# Table of effective hole mass, effective electron mass and density for crystals that contain germanium

Below are 6 crystals that contain germanium with their effective hole mass, effective electron mass and density. Each value was calculated in VASP 6.6.1 with r2SCAN-L.

```
crystal,hole mass (mₑ),electron mass (mₑ),density (g/cm³)
SiGeSn2O8 (I-4m2),2.86,0.2,5.8
Ti2SiGeO8 (I-4m2),2.10,4.9,4.4
Ge3Se4O2 (P1),1.25,0.4,4.5
GeS2 (P4_12_12),0.91,0.7,3.2
GeSe2 (P4_12_12),0.70,0.6,4.6
GeTe2 (P4_12_12),0.42,0.5,5.2
```

In most cases, the effective electron mass is smaller where the density is higher. This is a tendency, not a rule. Compare Ti2SiGeO8 and GeS2. Ti2SiGeO8 has the higher density, 4.4 g/cm³ against 3.2 g/cm³. But its effective electron mass is larger, 4.9 mₑ against 0.7 mₑ. In the series GeS2 0.7 mₑ, GeSe2 0.6 mₑ, GeTe2 0.5 mₑ, one element moves down its group. The effective electron mass falls at each step.